# Calculated values of surface energy, density of states near the Fermi level, mean nearest-neighbour distance and work function across films with (010) faces that contain nitrogen

Using PBEsol as implemented in Quantum ESPRESSO 7.5, we computed the surface energy, density of states near the Fermi level, mean nearest-neighbour distance and work function of 13 films with (010) faces that contain nitrogen. The table below summarizes these values.

| crystal | crystal structure | film | surface energy (J/m²) | DOS within 0.2 eV of the Fermi level (states/eV per atom) | mean nearest-neighbour distance (Å) | work function (eV) |
|---|---|---|---|---|---|---|
| Nb2CrCN2(010) | Imm2 | 8.6 Å | 1.36 | 0.415 | 2.0466 | 3.5 |
| Al2RuN3(010) | Pmmn | 6.2 Å | 1.41 | 0.564 | 2.0136 | 4.0 |
| ZrHf2Ti2N5(010) | Imm2 | 8.8 Å | 1.59 | 0.461 | 2.1228 | 2.4 |
| Zr3HfNbN5(010) | Imm2 | 9.0 Å | 1.60 | 0.313 | 2.1863 | 2.4 |
| HfTi2CN2(010) | Imm2 | 8.7 Å | 1.61 | 0.281 | 2.0768 | 3.1 |
| HfTiN2(010) | Pmmn | 4.4 Å | 1.62 | 0.480 | 2.1142 | 2.9 |
| TiNb2CN2(010) | Imm2 | 8.7 Å | 1.69 | 0.462 | 2.1090 | 3.1 |
| ZrHf4N5(010) | Immm | 4.5 Å | 1.72 | 0.453 | 2.2064 | 2.9 |
| HfTiN(010) | Cmmm | 7.5 Å | 2.82 | 0.931 | 2.1068 | 3.6 |
| ZrTi3N4(010) | C2/m | 6.1 Å | 2.94 | 0.477 | 2.0074 | 3.2 |
| TaNb2N3(010) | Cm | 4.4 Å | 3.33 | 0.897 | 2.0923 | 4.0 |
| TaNbN2(010) | Pmm2 | 7.3 Å | 3.34 | 0.535 | 2.1305 | 4.3 |
| Ta3CN2(010) | Amm2 | 4.5 Å | 3.84 | 0.954 | 2.0039 | 4.7 |

The density of states near the Fermi level ranges from 0.281 states/eV per atom for HfTi2CN2(010) up to 0.954 states/eV per atom for Ta3CN2(010). In general, the work function is larger where the density of states near the Fermi level is higher, although the trend is not strict.

Compare HfTiN2(010) with Nb2CrCN2(010). The density of states near the Fermi level is higher for HfTiN2(010) (0.480 states/eV per atom against 0.415 states/eV per atom), but the work function of HfTiN2(010) is smaller (2.9 eV against 3.5 eV). The same kind of exception also appears for ZrHf2Ti2N5(010) and HfTi2CN2(010), where the higher density of states near the Fermi level belongs to ZrHf2Ti2N5(010) (0.461 states/eV per atom against 0.281 states/eV per atom) and yet the work function of ZrHf2Ti2N5(010) is smaller, at 2.4 eV compared with 3.1 eV for HfTi2CN2(010). The 3 crystals that contain tantalum have a mean density of states near the Fermi level of 0.795 states/eV per atom, while the others average 0.484 states/eV per atom.